**Calculated density, band gap and mean nearest-neighbour distance for crystals that contain nitrogen**

The following table covers 18 crystals that contain nitrogen. It shows their calculated density, band gap and mean nearest-neighbour distance, obtained with r2SCAN+D3(BJ) in the unnamed plane-wave code. The mean atomic mass follows from the formula alone. No calculation of the crystal is needed for it.

```
crystal,structure,density (g/cm³),band gap (eV),mean atomic mass (u),mean nearest-neighbour distance (Å)
H4SeCN2,Pmc2_1,2.20,3.2,15.4,1.1614
H6C14SN2OF2,P-1,1.68,0.4,11.1,1.2373
H2C4SN,P2_1/c,1.74,3.1,12.0,1.2641
PbH22C16Br6N2F2,P-1,2.63,1.3,19.7,1.3322
Te2H3C4NO,P-1,3.50,0.0,30.6,1.3646
ZnH10C10I4N2,P2_1/c,2.84,1.4,27.1,1.3747
H2C9S2I2N2,P-1,2.78,1.5,26.8,1.4143
SeC2S2N2,Pnma,2.41,2.4,27.9,1.4621
PNF2,Cmc2_1,2.57,6.6,20.7,1.5453
GaB5PN5,P3m1,3.10,0.0,18.7,1.6333
Al2GaInN4,I-4,5.24,2.6,36.8,1.9266
Al2InN3,Cmc2_1,4.96,2.8,35.1,1.9285
GaN,R3m,6.17,2.3,41.9,1.9411
Ti3CN2,C2/m,5.32,0.0,30.6,2.1080
Sc4AlGaN6,C2/m,4.76,1.1,30.0,2.1325
Sc3InN4,P-6m2,4.67,1.8,38.2,2.1427
Sr2N,R-3m,3.59,0.0,63.1,2.5900
Sr4In2PN,Amm2,4.42,0.0,78.1,2.8283
```

For the density, the two ends of the range are GaN and H6C14SN2OF2. GaN sits at the top with 6.17 g/cm³, and H6C14SN2OF2 sits at the bottom with 1.68 g/cm³. For most crystals here, the density and the mean atomic mass change in the same direction. A higher density usually comes with a higher mean atomic mass. The tendency does not hold everywhere. Take Ti3CN2 and Sr2N. The density of Ti3CN2 is 5.32 g/cm³ and that of Sr2N is 3.59 g/cm³, so Ti3CN2 has the higher density. Even so, the mean atomic mass of Ti3CN2 is lower than that of Sr2N, 30.6 u compared with 63.1 u. Why is Sr2N less dense than Ti3CN2 when its atoms are heavier? Its atoms take up more room, with 29.151 Å³ against 9.554 Å³. Density equals mean atomic mass divided by volume per atom, and here the volume wins. Another exception is GaB5PN5 compared with SeC2S2N2. GaB5PN5 has the higher density, 3.10 g/cm³ against 2.41 g/cm³. Yet its mean atomic mass is lower, 18.7 u compared with 27.9 u. The atoms of SeC2S2N2 are heavier than those of GaB5PN5, yet SeC2S2N2 is the less dense of the two. The reason is that they take up more room, 19.206 Å³ per atom against 10.046 Å³. Density is the mean atomic mass divided by the volume per atom, so the extra room more than makes up for the heavier atoms.